**Calculated maximum zone-centre phonon frequency without LO shift and mean nearest-neighbour distance of crystals that contain aluminium**

The maximum zone-centre phonon frequency without LO shift and mean nearest-neighbour distance of 8 crystals that contain aluminium were computed with MACE-MPA-0. MACE 0.3.16 was used for all runs, and the table shows the results.

```
crystal             max. phonon at Γ, no LO shift (cm⁻¹)  mean nearest-neighbour distance (Å)
Al3CoAg2 (P3m1)                                      293                                2.601
AlCo2AgTe4 (I-42m)                                   283                                2.580
Y4AlN5 (R-3m)                                        579                                2.364
Al2GaAsN2 (P2_1)                                     576                                2.024
Lu2ScAlO6 (P-6m2)                                    783                                2.010
MgAl4CuO8 (F-43m)                                    725                                1.938
Al3Ga2InN6 (Pm)                                      746                                1.926
NdAl2BO6 (R32)                                       877                                1.712
```

The maximum zone-centre phonon frequency without LO shift and the mean nearest-neighbour distance tend to move in opposite directions. A higher maximum zone-centre phonon frequency without LO shift usually comes with a smaller mean nearest-neighbour distance. Compare Al3CoAg2 with AlCo2AgTe4. The maximum zone-centre phonon frequency without LO shift is 293 cm⁻¹ for Al3CoAg2 and 283 cm⁻¹ for AlCo2AgTe4. The mean nearest-neighbour distance is 2.601 Å for Al3CoAg2 and 2.580 Å for AlCo2AgTe4, so it is larger for the crystal with the higher maximum zone-centre phonon frequency without LO shift. The mean nearest-neighbour distance ranges from 1.712 Å for NdAl2BO6 to 2.601 Å for Al3CoAg2.